# Calculated volume per atom and density of crystals that contain aluminium

We calculated the volume per atom and density of 17 crystals that contain aluminium with PBE, using the unnamed plane-wave code, and the results are collected in the following table.

```
crystal   structure  volume per atom (Å³)  density (g/cm³)
Na4AlO       P4/mbm                  24.2              1.5
Al3Si2I        R-3m                  22.4              3.3
Li6AlB3        Pm-3                  17.3              1.0
Al4Ni        I4/mmm                  15.9              3.5
Al2Co        P6/mmm                  15.8              3.9
Al2W3        I4/mmm                  15.7             12.8
Al2Cu          Cmcm                  14.8              4.4
BeAl2        P6/mmm                  14.3              2.4
AlRu        WC type                  14.1              7.5
Al4Ru3       I4/mmm                  13.7              7.1
YAl3N4        I-42m                  12.3              3.8
Al3Co2Ru      P-3m1                  12.3              6.7
AlCu6           R-3                  12.3              7.9
Al2BN          R-3m                  12.0              2.7
AlH2          P-6m2                  11.2              1.4
AlH3           Immm                  10.4              1.2
Ti5AlN6      P4/mmm                   9.4              5.1
```

The volume per atom is largest for Na4AlO (24.2 Å³) and smallest for Ti5AlN6 (9.4 Å³). In the present data, the density gives no reliable indication of the volume per atom. Throughout, the density is obtained as the mean atomic mass over the volume per atom, multiplied by 1.6605 to convert from u/Å³ to g/cm³.